# Table of volumes per atom: crystals that contain nickel

The table lists the volumes per atom of 7 crystals that contain nickel, calculated with PBEsol in Quantum ESPRESSO 7.5. The mean atomic mass is not a calculated result but follows from the formula.

\begin{tabular}{lrrr}
\hline
crystal & structure & mean atomic mass (u) & volume per atom (Å³) \\
\hline
Fe3NiO & Pm-3m & 48.4 & 10.431 \\
Ni3Cu & R-3m & 59.9 & 10.570 \\
AlCdNi6C2 & P4/mmm & 51.6 & 10.678 \\
Co3NiSi3Ge & R3 & 49.0 & 10.991 \\
Al2NiOs & P4/mmm & 75.7 & 12.643 \\
FeNi3Pt4 & P-4m2 & 126.5 & 12.982 \\
NiAg & P4/mmm & 83.3 & 13.476 \\
\hline
\end{tabular}

In most pairs of crystals, the one with the higher mean atomic mass also has the larger volume per atom. The trend fails for Ni3Cu against Co3NiSi3Ge. With the higher mean atomic mass (59.9 u against 49.0 u), Ni3Cu has the smaller volume per atom (10.570 Å³ against 10.991 Å³).